# Calculated ionisation energy and band gap of films that contain cadmium

This table reports calculated ionisation energy and band gap for 13 films that contain cadmium. The calculations were made with WC in GPAW 26.7.0. The crystal structures were relaxed beforehand with a different method, PBEsol.

```
crystal            crystal structure                    film  ionisation energy (eV)  band gap (eV)
MgCdSeS(11-20)                  P3m1                  16.7 Å                     6.2           1.96
CdZnS2(11-20)                      –   8 Å, S at the surface                     6.1           2.13
CdS(110)                 zinc blende                  14.4 Å                     6.0           1.42
MgCdSe2(11-20)                   R3m                   8.5 Å                     6.0           1.96
Zn3CdO4(010)                      Cm                   8.3 Å                     5.9           0.99
Zn2Cd2TeS3(11-20)                  –  8 Å, Te at the surface                     5.8           2.15
Cd3Se2S(010)                    Imm2                  19.1 Å                     5.7           0.99
MgCd2HgSe4(010)                   Cm                  10.7 Å                     5.7           1.26
CdTe(10-10)                 wurtzite                   7.9 Å                     5.3           1.46
Cd2AsCl(11-20)                  P3m1                   8.9 Å                     5.2           0.70
HgCdTe2(11-20)                   R3m                   4.6 Å                     5.1           1.80
SrCd2Sb2(11-20)                    –  9 Å, Sb at the surface                     4.0           0.68
SrCd2SbAs(11-20)                   –  9 Å, As at the surface                     3.8           0.45
```

Among these crystals, the ionisation energy reaches its maximum of 6.2 eV for MgCdSeS(11-20) and its minimum of 3.8 eV for SrCd2SbAs(11-20). As a tendency, the ionisation energy and the band gap rise together: the crystals whose ionisation energy is higher are mostly those whose band gap is larger. Compared with HgCdTe2(11-20), Zn3CdO4(010) has a higher ionisation energy, 5.9 eV against 5.1 eV. Its band gap, however, is smaller: 0.99 eV for Zn3CdO4(010) and 1.80 eV for HgCdTe2(11-20). Crystals that contain sulfur, of which there are 5, average 6.0 eV in ionisation energy, while the others average 5.1 eV.